We calculated the effective electron mass and band gap of 8 crystals that contain magnesium with LDA. The calculations used CP2K. The table gives the results. The crystal structures were relaxed with r2SCAN beforehand. The mean atomic mass follows directly from the composition. It is not computed.

| crystal | electron mass (mₑ) | mean atomic mass (u) | band gap (eV) |
|---|---|---|---|
| Mg3Zn3Cd2O8 (Cm) | 0.18 | 38.9 | 0.5 |
| MgZn5TeSe3S2 (Pm) | 0.10 | 65.0 | 0.6 |
| MgZn4O5 (I-4m2) | 0.18 | 36.6 | 1.0 |
| MgAl2SnO6 (R32) | 0.33 | 29.3 | 1.7 |
| Mg5CdO6 (Cm) | 0.30 | 27.5 | 1.9 |
| Mg3Al2N4 (C2/c) | 0.28 | 20.3 | 2.9 |
| Mg3Sc2Al3InO12 (Cm) | 0.41 | 26.2 | 3.6 |
| MgSO4 (Cmcm) | 0.51 | 20.1 | 5.6 |

The largest band gap in the table belongs to MgSO4 (5.6 eV). The smallest band gap belongs to Mg3Zn3Cd2O8 (0.5 eV). In most cases, a larger band gap goes with a lower mean atomic mass.

An exception is MgZn5TeSe3S2. Its band gap of 0.6 eV is larger than the 0.5 eV of Mg3Zn3Cd2O8. Its mean atomic mass of 65.0 u is higher than the 38.9 u of Mg3Zn3Cd2O8. The mean band gap is 0.7 eV among the 3 crystals that contain zinc and 3.1 eV among the remaining ones. Band gaps from LDA are usually smaller than measured ones.